### Table of minimum optical phonon frequency, lattice parameter b, maximum zone-centre phonon frequency without LO shift and lattice parameter a for crystals of space group Immm that contain nitrogen

The table lists the minimum optical phonon frequency, lattice parameter b, maximum zone-centre phonon frequency without LO shift and lattice parameter a of 6 crystals of space group Immm that contain nitrogen. All values were calculated with PET-MAD-S 1.6 in UPET.

```
crystal  min. optical phonon at Γ (cm⁻¹)  b (Å)  max. phonon at Γ, no LO shift (cm⁻¹)   a (Å)
Ti4VN5                               -96  4.216                                 559.0  2.9836
ZrNb4N5                             -118  4.409                                 564.5  3.1390
HfNb4N5                              -85  4.387                                 598.0  3.1266
TiNb4N5                              -34  4.345                                 612.1  3.0572
Al2GaN3                              195  4.106                                 649.2  2.8971
Al2BN3                              -769  4.099                                 868.1  2.6778
```

No crystal in the table has a minimum optical phonon frequency above that of Al2GaN3, which is 195 cm⁻¹. None has a minimum optical phonon frequency below that of Al2BN3, which is -769 cm⁻¹. No clear link between the minimum optical phonon frequency and the maximum zone-centre phonon frequency without LO shift appears in this table. Take TiNb4N5 -34 cm⁻¹, ZrNb4N5 -118 cm⁻¹, HfNb4N5 -85 cm⁻¹. These crystals differ in one element only, which moves down its group. The minimum optical phonon frequency does not change in one direction throughout.

By convention, the table reports an imaginary phonon frequency as a negative value. When such a value appears, the structure is not stable in this form.